# Films that contain phosphorus: ionisation energy and mean nearest-neighbour distance

The table below lists the ionisation energy and mean nearest-neighbour distance of 18 films that contain phosphorus, all calculated with PBEsol in GPAW.

```
crystal,crystal structure,film,ionisation energy (eV),mean nearest-neighbour distance (Å)
TaPO5(100),P4/nmm,12.9 Å,7.8,1.6323
Al2PN(11-20),P3m1,3.5 Å,5.8,1.9151
BeGeAsP(11-20),R3m,7.5 Å,5.1,2.2191
ZnGeAsP(11-20),R3m,3.9 Å,5.5,2.2872
AlInP2(11-20),R3m,4.0 Å,5.7,2.3529
Ga2AsP(11-20),R3m,8.0 Å,5.1,2.3630
MgZnPI(11-20),P3m1,4.3 Å,5.6,2.3720
Al3As2P(100),I-4m2,9.9 Å,5.4,2.3987
ScAlAsP(100),Pmn2_1,6.1 Å,4.8,2.4128
AlIn4As2P3(010),Cm,4.2 Å,5.4,2.4444
AlInSbP(11-20),R3m,8.5 Å,5.1,2.4687
CdSnP2(11-20),P3m1,6.2 Å,5.3,2.4743
AlInBiP(11-20),R3m,8.6 Å,4.7,2.4932
Cd4AsPCl2(11-20),–,"9 Å, As at the surface",5.2,2.5088
In2AsP(11-20),P3m1,8.4 Å,5.3,2.5402
In3SbAsP(100),Imm2,4.4 Å,4.8,2.5711
SrInP(001),–,"9 Å, In at the surface",4.7,2.6936
BaSrPI(11-20),R3m,4.6 Å,3.3,2.9687
```

There is a tendency, rather than a strict rule, for a higher ionisation energy to accompany a smaller mean nearest-neighbour distance. Compare In2AsP(11-20) with ScAlAsP(100). The ionisation energy is 5.3 eV for In2AsP(11-20) and 4.8 eV for ScAlAsP(100), so In2AsP(11-20) has the higher ionisation energy, but its mean nearest-neighbour distance is larger: 2.5402 Å against 2.4128 Å. The highest ionisation energy in the table belongs to TaPO5(100), at 7.8 eV, and the lowest to BaSrPI(11-20), at 3.3 eV.